Below, 6 crystals of space group R3m that contain fluorine are compared by their volume per atom and lattice parameter c, each calculated with optB88-vdW as implemented in SIESTA.

\begin{tabular}{lrr}
\hline
crystal & volume per atom (Å³) & c (Å) \\
\hline
LiScH2F2 & 10.7 & 17.28 \\
LiYH2F2 & 12.7 & 18.04 \\
LiLuH2F2 & 12.1 & 17.84 \\
LiInH2F2 & 11.4 & 15.35 \\
NbSbF & 19.7 & 21.34 \\
LiLaH2F2 & 12.4 & 17.66 \\
\hline
\end{tabular}

Broadly, crystals with a larger lattice parameter c also tend to have a larger volume per atom. Still, there are departures from the trend, such as LiScH2F2 and LiInH2F2. Here LiScH2F2 has the larger lattice parameter c, at 17.28 Å against 15.35 Å, while its volume per atom is smaller, at 10.7 Å³ against 11.4 Å³.

The lattice parameter c spans from 15.35 Å for LiInH2F2 up to 21.34 Å for NbSbF. When a single element is replaced by the next heavier member of its group, the lattice parameter c does not change in one direction (LiScH2F2 17.28 Å, LiYH2F2 18.04 Å, LiLaH2F2 17.66 Å).